Calculated Young's modulus and volume per atom of crystals that contain palladium

Here we collect 7 crystals that contain palladium and their Young's modulus and volume per atom. Every value was calculated with PBE, using VASP 6.6.1.

| crystal | Young's modulus (GPa) | volume per atom (Å³) |
|---|---|---|
| BePd (CsCl type) | 173.3 | 11.32 |
| FePd (P4/mmm) | 198.1 | 13.83 |
| PdSi (CsCl type) | 70.5 | 14.38 |
| CoPd3 (Cu3Au type) | 173.7 | 14.41 |
| Al2AgPd (Heusler) | 97.1 | 15.40 |
| LuZnAlPd (F-43m) | 64.0 | 17.52 |
| Na2PdAs2 (Cmcm) | 20.4 | 23.37 |

On the whole, the volume per atom and the Young's modulus move in opposite directions: a larger volume per atom tends to come with a lower Young's modulus. FePd and BePd go the other way. Although the volume per atom of FePd (13.83 Å³) is larger than that of BePd (11.32 Å³), the Young's modulus of FePd (198.1 GPa) is higher than that of BePd (173.3 GPa). With a volume per atom of 14.38 Å³ for PdSi and 14.41 Å³ for CoPd3, the two are almost equal there, yet the Young's modulus is 70.5 GPa against 173.7 GPa.